The table lists the surface energy and band gap of 18 films that contain zinc, calculated with r2SCAN in VASP.

| crystal | crystal structure | film | surface energy (J/m²) | band gap (eV) |
|---|---|---|---|---|
| Zn2Ag(10-10) | P6_3/mmc | 4.4 Å | 0.96 | 0.0 |
| Mg3Zn2O5(100) | C2/m | 4.3 Å | 2.87 | 0.0 |
| ZnAl4Ni(100) | I422 | 6.0 Å | 1.14 | 0.0 |
| Zn5Au(10-10) | P-62m | 16.5 Å | 1.00 | 0.0 |
| Zn2Al7(10-10) | P-31m | 16.9 Å | 0.97 | 0.0 |
| ZnCdPt2(110) | P4/mmm | 4.1 Å | 1.49 | 0.0 |
| MgZn2(10-10) | P6_3/mmc | 8.9 Å | 0.90 | 0.0 |
| LaZnSbO(100) | P4/nmm | 4.2 Å | 0.66 | 0.9 |
| CaZn2P2(10-11) | P-3m1 | 9.2 Å | 1.06 | 1.3 |
| ZnCd2Te2Se(010) | Imm2 | 6.6 Å | 0.33 | 1.5 |
| Zn5TeS4(100) | I-4m2 | 7.8 Å | 0.43 | 1.9 |
| Zn5TeSe2S2(100) | Imm2 | 6.0 Å | 0.45 | 1.9 |
| Zn5TeSeS3(010) | Imm2 | 7.9 Å | 0.41 | 2.0 |
| MgZn4Te5(11-20) | R3m | 6.5 Å | 0.34 | 2.1 |
| MgZn2Cd2Te5(11-20) | R3m | 6.7 Å | 0.31 | 2.1 |
| Zn2Cd3Se2S3(11-20) | R3m | 8.1 Å | 0.37 | 2.1 |
| Zn2TeS(11-20) | R3m | 6.1 Å | 0.33 | 2.2 |
| Zn5Te4Se(010) | Cm | 4.2 Å | 0.26 | 2.9 |

On the whole, entries whose band gap is larger show a lower surface energy. CaZn2P2(10-11) runs against this trend: its band gap is larger than that of MgZn2(10-10) (1.3 eV against 0.0 eV), yet its surface energy, at 1.06 J/m², is higher than the 0.90 J/m² of MgZn2(10-10). Here too the tendency fails, for Zn5TeSeS3(010) and ZnCd2Te2Se(010). Zn5TeSeS3(010) has the larger band gap (2.0 eV against 1.5 eV), and still its surface energy is higher (0.41 J/m² against 0.33 J/m² for ZnCd2Te2Se(010)). In this set, the surface energy is highest for Mg3Zn2O5(100) (2.87 J/m²) and lowest for Zn5Te4Se(010) (0.26 J/m²). Taken as a group, the 8 crystals that contain tellurium have a mean surface energy of 0.36 J/m², while the others have one of 1.14 J/m².